Table of density of states near the Fermi level and lattice parameter a for crystals of space group P3m1

We calculated the density of states near the Fermi level and lattice parameter a of 9 crystals of space group P3m1 with PBE+D3(BJ). The calculations were run in GPAW, and the results are collected in the table below. The mean atomic mass listed here follows from the formula alone and is not an output of the calculations.

```
crystal     DOS within 0.2 eV of the Fermi level (states/eV per atom)  mean atomic mass (u)   a (Å)
VBiC2                                                           0.492                 70.99  3.4646
NbWTe2Se2                                                       0.576                114.98  3.4495
NbSn2Se3S3                                                      0.256                 73.71  3.6231
AlCuBi2Se5                                                      0.082                100.37  3.9679
TiReSeS3                                                        0.654                 68.20  3.2787
TiSnSe2S2                                                       0.529                 64.77  3.6053
ZrHfPtSe6                                                       0.132                104.29  3.7234
NbPt2Te4S2                                                      0.567                117.51  3.7912
ZrHfTiTe6                                                       0.378                120.35  3.8088
```

The lattice parameter a ranges from 3.2787 Å for TiReSeS3 to 3.9679 Å for AlCuBi2Se5. As a rule, crystals with a larger lattice parameter a have a lower density of states near the Fermi level, though the tendency is not strict. NbPt2Te4S2 and VBiC2 show an exception. The lattice parameter a is larger for NbPt2Te4S2 (3.7912 Å, against 3.4646 Å for VBiC2), yet the density of states near the Fermi level of NbPt2Te4S2 is higher: 0.567 states/eV per atom against 0.492 states/eV per atom. The lattice parameter a hardly differs between NbSn2Se3S3 and TiSnSe2S2, at 3.6231 Å and 3.6053 Å. Their densities of states near the Fermi level, 0.256 states/eV per atom and 0.529 states/eV per atom, differ clearly. The calculations say nothing about whether each of these crystals can actually be made, and some of them exist only on paper.